Calculated lattice parameter b, lattice parameter c and longitudinal speed of sound of crystals of space group Cmm2 that contain selenium

Calculations with SevenNet-0+D3(BJ), carried out in SevenNet 0.13.0, provided the lattice parameter b, lattice parameter c and longitudinal speed of sound of the 6 crystals of space group Cmm2 that contain selenium given in the table.

| crystal | b (Å) | c (Å) | longitudinal speed of sound (km/s) |
|---|---|---|---|
| ZnAl2Se2S2 | 7.5336 | 5.4994 | 4.74 |
| ZnGa2Se2S2 | 7.6003 | 5.4545 | 4.14 |
| ZnIn2Se2S2 | 8.0941 | 5.4983 | 3.54 |
| Sc2ZnSe2S2 | 8.2366 | 5.5187 | 3.91 |
| Zn2BeCdTe2Se2 | 8.3894 | 5.7389 | 3.73 |
| Zn2CdHgTe2Se2 | 8.6574 | 6.2163 | 3.23 |

In general, a larger lattice parameter b is accompanied by a lower longitudinal speed of sound. One deviation from the trend is found when Sc2ZnSe2S2 is compared with ZnIn2Se2S2: with a larger lattice parameter b (8.2366 Å against 8.0941 Å), Sc2ZnSe2S2 nevertheless has a longitudinal speed of sound that is higher (3.91 km/s against 3.54 km/s).

The highest longitudinal speed of sound in the table is found for ZnAl2Se2S2, at 4.74 km/s, and the lowest for Zn2CdHgTe2Se2, at 3.23 km/s. Along the series ZnAl2Se2S2 4.74 km/s, ZnGa2Se2S2 4.14 km/s, ZnIn2Se2S2 3.54 km/s, in which one element is replaced by the one below it in the same group, the longitudinal speed of sound decreases at each step.